## Computed distance to the site's neighbours and change in volume per atom across point defects in crystals that contain vanadium

Below are 10 point defects in crystals that contain vanadium with their distance to the site's neighbours and change in volume per atom, as calculated in MACE 0.3.16 with MACE-MPA-0.

```
crystal,crystal structure,defect,mean distance to neighbours (Å),change in volume (%)
HfTi2VO8,Cmm2,"Bi-doped, cell of 24 atoms",2.32,11.88
VO2,P4_2/mnm,"W-doped, cell of 24 atoms",1.95,3.50
VSiC2,P3m1,"Bi-doped, cell of 48 atoms",2.27,2.37
V3Si,P4_2/mmc,"4.17% Ta, +1.5% biaxial strain in the (001) plane",2.78,1.31
V,bcc,3.12% Ti,2.64,0.81
NbVC2,P-6m2,"B-doped, cell of 36 atoms",2.19,0.58
Ta3VO10,Pm,2.5% F,2.14,0.45
HfVSi,P4/nmm,12.5% Zr,2.73,0.44
TaVC2,R-3m,"Mo-doped, cell of 28 atoms",2.20,-0.15
VCrAs2,Pmc2_1,12.5% P,2.57,-2.02
```

There is no clear pattern linking the change in volume per atom to the distance to the site's neighbours in this table. Of all crystals in the table, Bi-doped HfTi2VO8 has the largest change in volume per atom (11.88 %) and VCrAs2 with 12.5% P the smallest change in volume per atom (-2.02 %).